# Outward shift of the neighbours, maximum shift of a host atom and maximum gap near the Fermi level of point defects in crystals that contain selenium

For 11 point defects in crystals that contain selenium I calculated the outward shift of the neighbours, maximum shift of a host atom and maximum gap near the Fermi level with PBEsol, running the calculations in GPAW. The table lists the results.

| crystal | crystal structure | defect | mean outward shift of neighbours (Å) | max. shift of a host atom (Å) | max. gap near the Fermi level (eV) |
|---|---|---|---|---|---|
| HfSeS | – | Hf vacancy (next to 4 S and 2 Se), sheet, cell of 26 atoms | 0.3 | 1.600 | 1.36 |
| Cd6SeS5 | P3m1 | S vacancy (site 1 of 5), cell of 35 atoms | -0.4 | 0.702 | 0.95 |
| ZnTl2GeSe4 | I-42m | Zn vacancy, cell of 31 atoms | 0.2 | 0.431 | 0.23 |
| HfTeSe | – | Te vacancy, sheet, cell of 35 atoms | 0.4 | 0.389 | 0.35 |
| ZnCdTeSe | P3m1 | Cd vacancy, cell of 35 atoms | -0.2 | 0.238 | 0.89 |
| Al2CdSe4 | spinel | Cd-on-Se antisite, cell of 28 atoms | 0.2 | 0.232 | 1.20 |
| MoSe2 | – | Se-on-Mo antisite, sheet, cell of 36 atoms | 0.1 | 0.204 | 0.50 |
| GaCuSe2 | I-42d | Ga vacancy, cell of 31 atoms | -0.2 | 0.172 | 0.31 |
| CaSeO4 | I4_1/a | Ca vacancy, cell of 23 atoms | 0.0 | 0.168 | 3.32 |
| Ga6Te2Se3S | – | Te-on-Se antisite (site 1 of 2), sheet, cell of 36 atoms | 0.1 | 0.070 | 2.02 |
| SnSeS | C2 | Se-on-S antisite (site 1 of 2), cell of 24 atoms | 0.0 | 0.023 | 0.34 |

In this table the Ca vacancy in CaSeO4 reaches the largest maximum gap near the Fermi level, 3.32 eV, while the Zn vacancy in ZnTl2GeSe4 has the smallest maximum gap near the Fermi level, 0.23 eV. I could not find a clear link between the maximum shift of a host atom and the maximum gap near the Fermi level in these data.